**Computed change in volume per atom, gap between filled and empty levels and distance to the site's neighbours for a set of point defects in crystals that contain oxygen**

In what follows, 9 point defects in crystals that contain oxygen are compared by their change in volume per atom, gap between filled and empty levels and distance to the site's neighbours, all calculated with PBEsol in VASP 6.6.1.

| crystal | crystal structure | defect | change in volume (%) | gap between filled and empty levels (eV) | mean distance to neighbours (Å) |
|---|---|---|---|---|---|
| MgAlGaO4 | Imma | Zn-doped, cell of 28 atoms | -0.10 | 3.7 | 1.9624 |
| NbNO | P2_1/c | 25% C | 1.10 | 0.0 | 2.1453 |
| HfSnO4 | Cmmm | N-doped, cell of 24 atoms | 1.10 | 0.8 | 2.1250 |
| BaHf2SnO6 | Pmm2 | 8.33% F | 1.21 | 0.0 | 2.2058 |
| CeO2 | fluorite | F-doped, cell of 24 atoms | 1.25 | 0.0 | 2.4091 |
| Hg6Si2O7 | C2/m | Ge-doped, cell of 30 atoms | 1.44 | 1.4 | 1.7565 |
| MnCr2O4 | I4_1md | S-doped, cell of 28 atoms | 2.80 | 0.8 | 2.2733 |
| TiWO5 | Pmc2_1 | Hf-doped, cell of 28 atoms | 3.06 | 2.4 | 2.0120 |
| Li8SnO6 | R-3 | 6.25% Pb | 11.51 | 0.1 | 2.2597 |

Crystals with a larger gap between filled and empty levels mostly have a smaller distance to the site's neighbours. An exception appears with S-doped MnCr2O4 and NbNO with 25% C. Although S-doped MnCr2O4 has the larger gap between filled and empty levels (0.8 eV against 0.0 eV), its distance to the site's neighbours of 2.2733 Å is larger than the 2.1453 Å of NbNO with 25% C.